Below are maximum shift of a host atom and outward shift of the neighbours of 11 oxygen vacancies. The values come from SevenNet-0 calculations run in SevenNet.

\begin{tabular}{lrrrr}
\hline
crystal & crystal structure & defect & max. shift of a host atom (Å) & mean outward shift of neighbours (Å) \\
\hline
WO3 & Cmmm & O vacancy (site 2 of 2), +0.75\% biaxial strain in the (110) plane, cell of 31 atoms & 0.16 & 0.161 \\
La2O3 & P-3m1 & O vacancy (6-fold site), cell of 29 atoms & 0.12 & 0.115 \\
Mg3CuO4 & Pm-3m & O vacancy (next to 6 Mg), cell of 31 atoms & 0.11 & 0.105 \\
SrTiO3 & cubic perovskite & O vacancy, cell of 39 atoms & 0.13 & 0.104 \\
LaFeBi2O6 & R3 & O vacancy (4-fold site), cell of 29 atoms & 1.12 & 0.057 \\
GeSn3O8 & Pmmm & O vacancy (site 1 of 4), cell of 23 atoms & 0.16 & 0.013 \\
AlInO3 & R32 & O vacancy (next to 2 Al and 2 In), cell of 39 atoms & 0.41 & -0.085 \\
Na3InP2O8 & C2/m & O vacancy (site 1 of 3), cell of 41 atoms & 0.23 & -0.229 \\
Lu2TaNbSi4O16 & P-4m2 & O vacancy (site 2 of 4), cell of 23 atoms & 0.28 & -0.250 \\
SiO2 & P6\_322 & O vacancy (site 2 of 2), cell of 35 atoms & 0.36 & -0.363 \\
MgIr2O4 & spinel & O vacancy, cell of 27 atoms & 0.63 & -0.474 \\
\hline
\end{tabular}

The table shows outward shift of the neighbours falling as maximum shift of a host atom rises. Crystals with a larger maximum shift of a host atom mostly have a smaller outward shift of the neighbours. The O vacancy in LaFeBi2O6 and the O vacancy in Lu2TaNbSi4O16 break the pattern. Maximum shift of a host atom: 1.12 Å for the O vacancy in LaFeBi2O6, 0.28 Å for the O vacancy in Lu2TaNbSi4O16. Outward shift of the neighbours: 0.057 Å for the O vacancy in LaFeBi2O6, -0.250 Å for the O vacancy in Lu2TaNbSi4O16, so the outward shift of the neighbours of the O vacancy in LaFeBi2O6 is larger.